## Table of work function, surface energy and density of states near the Fermi level for films that contain platinum

Here we collect 6 films that contain platinum. For each, the work function, surface energy and density of states near the Fermi level were calculated with r2SCAN, using VASP 6.6.1.

| crystal | crystal structure | film | work function (eV) | surface energy (J/m²) | DOS within 0.2 eV of the Fermi level (states/eV per atom) |
|---|---|---|---|---|---|
| BaPt4Si4(100) | I4/m | 12.7 Å | 4.18 | 1.27 | 0.3 |
| PdPtSiGe(010) | Pmc2_1 | 6.1 Å | 4.26 | 1.62 | 0.4 |
| Fe3Pt(311) | Cu3Au type | 5.5 Å | 4.34 | 2.24 | 0.7 |
| MgNbPt2(110) | P4/mmm | 6.1 Å | 4.41 | 1.99 | 0.5 |
| Al6NiCuPt2(11-20) | P3m1 | 8.3 Å | 4.83 | 1.55 | 0.3 |
| PdPt2(110) | I4/mmm | 5.9 Å | 5.46 | 1.96 | 1.9 |

Crystals with a higher density of states near the Fermi level mostly have a higher surface energy as well, although this is a tendency rather than a strict rule. Compare PdPt2(110) with Fe3Pt(311). Although the density of states near the Fermi level of PdPt2(110) (1.9 states/eV per atom) is higher than that of Fe3Pt(311) (0.7 states/eV per atom), the surface energy of PdPt2(110) (1.96 J/m²) is lower than that of Fe3Pt(311) (2.24 J/m²).